# Calculated mean nearest-neighbour distance and band gap for crystals that contain yttrium

The table below lists the mean nearest-neighbour distance and band gap of 10 crystals that contain yttrium, calculated with r2SCAN in VASP 6.6.1.

| crystal | structure | mean nearest-neighbour distance (Å) | band gap (eV) |
|---|---|---|---|
| YScO3 | R-3c | 2.1057 | 4.398 |
| La2YAlO6 | P4/mmm | 2.1117 | 2.283 |
| LuYRu6C4 | P6/mmm | 2.2645 | 0.000 |
| Y3ScGa2N6 | C2/m | 2.2776 | 1.352 |
| La2LuY3O9 | P3m1 | 2.3156 | 4.562 |
| Y3InN4 | C2/c | 2.3971 | 1.607 |
| LaYRh2As2 | Imm2 | 2.6517 | 0.000 |
| YScAl2As4 | I4/mmm | 2.7329 | 0.000 |
| LiY2Pt | Heusler | 3.0463 | 0.000 |
| YMg2 | P6_3/mmc | 3.1579 | 0.000 |

As a rule, where the mean nearest-neighbour distance was larger, the band gap was smaller. The trend did not hold for Y3InN4 compared with LuYRu6C4. Although Y3InN4 had the larger mean nearest-neighbour distance (2.3971 Å versus 2.2645 Å), its band gap (1.607 eV) was larger than that of LuYRu6C4 (0.000 eV). Of all entries, YMg2 had the largest mean nearest-neighbour distance (3.1579 Å) and YScO3 the smallest (2.1057 Å).